**Results for crystals that contain germanium: band gap and mean nearest-neighbour distance**

The table lists the band gap and mean nearest-neighbour distance of 11 crystals that contain germanium, calculated with MS2 in GPAW.

| crystal | structure | band gap (eV) | mean nearest-neighbour distance (Å) |
|---|---|---|---|
| GeC | P6_3mc | 2.23 | 1.98 |
| Si3Ge2C | Imm2 | 0.00 | 2.08 |
| BaGaGeH | P3m1 | 0.33 | 2.17 |
| CoNi3Si2Ge2 | Pm | 0.00 | 2.29 |
| Ni3RuSi2Ge2 | Pm | 0.00 | 2.33 |
| SiGe | P-6m2 | 0.77 | 2.38 |
| Ge3Pb | P-4m2 | 0.00 | 2.55 |
| TiPdGe | half-Heusler | 0.67 | 2.55 |
| RuGe | CsCl type | 0.00 | 2.60 |
| ScAuGe | half-Heusler | 0.28 | 2.69 |
| Ge2TeSe | R-3m | 0.19 | 2.84 |

The band gap and the mean nearest-neighbour distance did not appear to be related in any clear way here.